## Point defects in crystals that contain strontium: gap between filled and empty levels and maximum atomic spin moment

For 7 point defects in crystals that contain strontium, the gap between filled and empty levels and maximum atomic spin moment were calculated with HSE06@PBE in GPAW. The results are listed in the table below. Structural relaxation preceded the calculations and was done with r2SCAN.

| crystal | crystal structure | defect | gap between filled and empty levels (eV) | max. spin moment of an atom (μB) |
|---|---|---|---|---|
| SrHBr | P4/nmm | Br vacancy, cell of 23 atoms | 0.744 | 0.021 |
| Ba3SrH6Se12N2 | P-6 | P-doped, cell of 24 atoms | 0.866 | 0.315 |
| SrF2 | fluorite | In-doped, cell of 24 atoms | 1.179 | 0.340 |
| SrC2 | C2/c | C vacancy, cell of 23 atoms | 1.223 | 0.472 |
| Ba2SrWO6 | R-3 | W-on-Ba antisite, cell of 30 atoms | 1.430 | 1.238 |
| Ba3SrMo4O16 | P1 | Mo vacancy (site 3 of 4), cell of 23 atoms | 2.743 | 0.505 |
| SrCa3F8 | Pm-3m | 12.5% O | 2.947 | 0.495 |

In most of the table, where the maximum atomic spin moment is larger, the gap between filled and empty levels is larger as well. The tendency does not hold for the W-on-Ba antisite in Ba2SrWO6 and SrCa3F8 with 12.5% O. The maximum atomic spin moment of the W-on-Ba antisite in Ba2SrWO6, 1.238 μB, is larger than that of SrCa3F8 with 12.5% O, 0.495 μB, but its gap between filled and empty levels, 1.430 eV, is smaller than the 2.947 eV of SrCa3F8 with 12.5% O. The gap between filled and empty levels is largest for SrCa3F8 with 12.5% O (2.947 eV) and smallest for the Br vacancy in SrHBr (0.744 eV).